What follows are the calculated density of states near the Fermi level and substitution energy of 16 point defects in crystals that contain aluminium. The method was PBE, and the program was VASP 6.6.1.

| crystal | crystal structure | defect | DOS within 0.4 eV of the Fermi level (states/eV per atom) | substitution energy (eV) |
|---|---|---|---|---|
| Al3Ga | C2/m | B-doped, cell of 36 atoms | 0.387 | 1.802 |
| Li3Al2Pd3 | Pmm2 | Fe-doped, cell of 32 atoms | 0.450 | 1.367 |
| Al10WMo | P312 | Cd-doped, cell of 48 atoms | 0.202 | 1.360 |
| Al3AsN2 | Imm2 | Te-doped, cell of 30 atoms | 0.120 | 1.142 |
| Al4CuPt | I422 | Fe-doped, cell of 24 atoms | 0.437 | 1.027 |
| Al4RuMo | Cmmm | Zn-doped, cell of 36 atoms | 0.829 | 0.926 |
| NaAlGe | P4/nmm | Cu-doped, cell of 24 atoms | 0.235 | 0.867 |
| AlIr | P3m1 | Si-doped, −3% biaxial strain in the (0001) plane, cell of 32 atoms | 0.550 | 0.592 |
| AlCu6Ir | P4/mmm | Ru-doped, cell of 32 atoms | 0.383 | 0.581 |
| AlGaFeCo | P4mm | Zn-doped, cell of 32 atoms | 0.784 | 0.580 |
| Al3Pd2 | P-3m1 | Ga-doped, cell of 30 atoms | 0.246 | 0.462 |
| LaAl2Ge2 | P-3m1 | Sb-doped, cell of 30 atoms | 0.376 | 0.393 |
| Ta3Al5 | P4/mmm | Si-doped, cell of 32 atoms | 0.459 | 0.369 |
| Al5CoAg2 | P-3m1 | Ga-doped, cell of 32 atoms | 0.441 | 0.079 |
| HfTa2AlC2 | P-6m2 | Ga-doped, cell of 36 atoms | 0.355 | 0.014 |
| Mg5Al3 | Amm2 | Zn-doped, cell of 64 atoms | 0.427 | −0.090 |

The density of states near the Fermi level and the substitution energy do not follow each other in any obvious way.

The defects carry no charge. Their energies refer to atoms exchanged with the pure elements.